Below are 8 films that contain iodine with their ionisation energy and band gap. The values come from calculations with LDA, run in CP2K. The geometries come from an earlier relaxation with PBE.

| crystal | crystal structure | film | ionisation energy (eV) | band gap (eV) |
|---|---|---|---|---|
| CsTlICl(110) | P4mm | 14.1 Å | 5.25 | 2.882 |
| KIO4(001) | I4_1/a | 9.7 Å | 7.89 | 2.634 |
| Tl3ICl2(11-20) | P-6m2 | 9.2 Å | 5.58 | 2.416 |
| Cu2HgI4(101) | I-42m | 5.6 Å | 5.54 | 1.288 |
| Cs6IClO2(11-20) | P-6m2 | 12.2 Å | 2.27 | 0.847 |
| NaAlAsI(110) | Fmmm | 11.7 Å | 4.41 | 0.564 |
| Bi4AsTe4I(010) | C2/m | 8.7 Å | 5.13 | 0.303 |
| Cs2SnI6(111) | Fm-3m | 13.9 Å | 5.92 | 0.260 |

The band gap ranges from 0.260 eV for Cs2SnI6(111) to 2.882 eV for CsTlICl(110). Knowing the ionisation energy of a crystal here says little about its band gap.

The ionisation energy of Tl3ICl2(11-20) (5.58 eV) is close to that of Cu2HgI4(101) (5.54 eV). The band gap, though, is 2.416 eV for Tl3ICl2(11-20) and 1.288 eV for Cu2HgI4(101). Averaged over the 3 crystals that contain chlorine, the band gap is 2.048 eV. For the others it is 1.010 eV.